Given below are band gap and mean nearest-neighbour distance of 15 crystals that contain bromine, as calculated with LDA using SIESTA 5.4.2. Mean atomic masses are taken from the formulas, not from the calculations.

| crystal | mean atomic mass (u) | band gap (eV) | mean nearest-neighbour distance (Å) |
|---|---|---|---|
| Cs2AgBiBr6 (Fm-3m) | 106.21 | 1.0 | 2.95 |
| Ba2BrN (R-3m) | 92.14 | 1.0 | 2.90 |
| MgHgPBr (R3m) | 83.94 | 0.0 | 2.50 |
| Zn2SbBr (R3m) | 83.11 | 0.0 | 2.57 |
| MgIBr (P3m1) | 77.04 | 3.3 | 2.76 |
| Ca4SiI3Br (P-43m) | 72.11 | 0.6 | 2.96 |
| CuBr (zinc blende) | 71.72 | 0.9 | 2.40 |
| Zn2AsBr (R3m) | 71.40 | 0.0 | 2.42 |
| Zn2PBr (R3m) | 60.41 | 0.0 | 2.34 |
| VPBr (P-6m2) | 53.94 | 0.0 | 2.44 |
| Ba2LiBrO6 (Fm-3m) | 45.75 | 0.2 | 2.06 |
| Li3Ag3BrF5 (P3m1) | 43.28 | 0.0 | 2.22 |
| Na2Li2AsBr (R3m) | 35.78 | 0.0 | 2.65 |
| Li6IBrCl4 (Cmmm) | 32.52 | 5.2 | 2.48 |
| Li3BrO (Pm-3m) | 23.34 | 4.4 | 2.11 |

Ca4SiI3Br has the largest mean nearest-neighbour distance in the table, at 2.96 Å. Ba2LiBrO6 has the smallest, at 2.06 Å. A tendency is seen: as the mean atomic mass rises, the mean nearest-neighbour distance mostly rises with it. Compare CuBr (mean atomic mass 71.72 u, mean nearest-neighbour distance 2.40 Å) with Na2Li2AsBr (mean atomic mass 35.78 u, mean nearest-neighbour distance 2.65 Å). CuBr has the higher mean atomic mass, yet the smaller mean nearest-neighbour distance. The mean nearest-neighbour distance increases at each step down the group: Zn2PBr 2.34 Å, Zn2AsBr 2.42 Å, Zn2SbBr 2.57 Å.

Band gaps calculated with LDA are usually smaller than measured ones.